The table brings together 8 crystals that contain tellurium and their mean nearest-neighbour distance, density, formation energy and shear modulus, every figure the result of a calculation with PBEsol, run in GPAW.

```
crystal     structure  mean nearest-neighbour distance (Å)  density (g/cm³)  formation energy (eV/atom)  shear modulus (GPa)
InTe           I4/mcm                                2.991            6.646                       -0.25                17.03
AlCuTe2         I-42d                                2.573            5.343                       -0.30                25.50
ZnCdTe2         P-4m2                                2.678            5.853                       -0.38                18.52
FeTeS          Pmn2_1                                2.332            7.184                       -0.42                96.72
Li2AlGaTe4        I-4                                2.651            4.366                       -0.62                12.18
BaTe2S        P-42_1m                                2.725            5.585                       -0.85                13.93
Mg3Te2Se         P3m1                                2.675            3.659                       -0.93                12.45
RbLuTe2          R-3m                                3.161            6.156                       -1.30                18.91
```

Of all the crystals here, FeTeS has the highest shear modulus, at 96.72 GPa, and Li2AlGaTe4 the lowest shear modulus, at 12.18 GPa. Where the density is higher, the shear modulus is usually higher as well. The comparison of InTe with AlCuTe2 goes against the trend. With 6.646 g/cm³ to 5.343 g/cm³, InTe has the higher density, but with 17.03 GPa to 25.50 GPa, its shear modulus is the lower of the two.